Mean nearest-neighbour distance, ionisation energy and minimum direct gap of films that contain oxygen

For 13 films that contain oxygen, the mean nearest-neighbour distance, ionisation energy and minimum direct gap were calculated with LDA using CP2K, and the results are given below.

```
crystal        crystal structure    film  mean nearest-neighbour distance (Å)  ionisation energy (eV)  minimum direct gap (eV)
BSbO4(100)                   I-4  12.0 Å                                 1.52                     6.7                    2.442
HgSO4(100)                Pmn2_1   6.6 Å                                 1.61                     7.7                    2.092
TiO2(001)                   Pbcn   4.9 Å                                 1.79                     7.2                    2.423
Ga2O3(100)                  C2/m  12.1 Å                                 1.86                     7.4                    2.207
ZnO(110)             zinc blende  11.3 Å                                 1.91                     6.3                    1.089
ZrTiO4(001)                 P2/c   7.7 Å                                 1.92                     6.4                    2.372
LaAlO3(100)               I4/mcm   8.1 Å                                 1.94                     6.5                    3.664
CaSnO3(10-11)                R-3  13.6 Å                                 2.05                     5.2                    2.265
Y2O3(0001)                  R-3c  10.0 Å                                 2.14                     3.8                    2.621
SnSO(001)                  P2_13   5.7 Å                                 2.14                     6.0                    0.417
LaYO3(11-20)                P3m1   3.8 Å                                 2.15                     4.6                    3.111
Bi2SO2(100)               I4/mmm   7.6 Å                                 2.29                     5.2                    1.577
La2O3(0001)                P-3m1   6.0 Å                                 2.40                     5.9                    3.932
```

The calculated mean nearest-neighbour distance was largest for La2O3(0001) (2.40 Å) and smallest for BSbO4(100) (1.52 Å). Crystals with a higher ionisation energy mostly had a smaller mean nearest-neighbour distance. La2O3(0001) and Y2O3(0001) did not follow this tendency. La2O3(0001) had the higher ionisation energy of the two (5.9 eV against 3.8 eV), but its mean nearest-neighbour distance of 2.40 Å was larger than the 2.14 Å of Y2O3(0001).